The table below gives the density and lattice parameter a of 11 crystals with the spinel structure, calculated with WC in SIESTA 5.4.2.

```
crystal   density (g/cm³)    a (Å)
V2CuSe4              5.71  10.3820
Cr2CuSe4             5.82  10.3347
Mg2SnO4              4.75   8.6473
Mg2SiO4              3.51   8.1081
In2CdO4              6.80   9.2565
MgIn2S4              3.99  10.8372
NaTi2O4              3.78   8.6295
ZnIn2O4              6.60   8.9749
Mg2ZrO4              4.16   8.6686
Al2CuSe4             4.96  10.5075
MgSc2S4              2.69  10.6207
```

Within this set, knowing the density of a crystal says little about its lattice parameter a.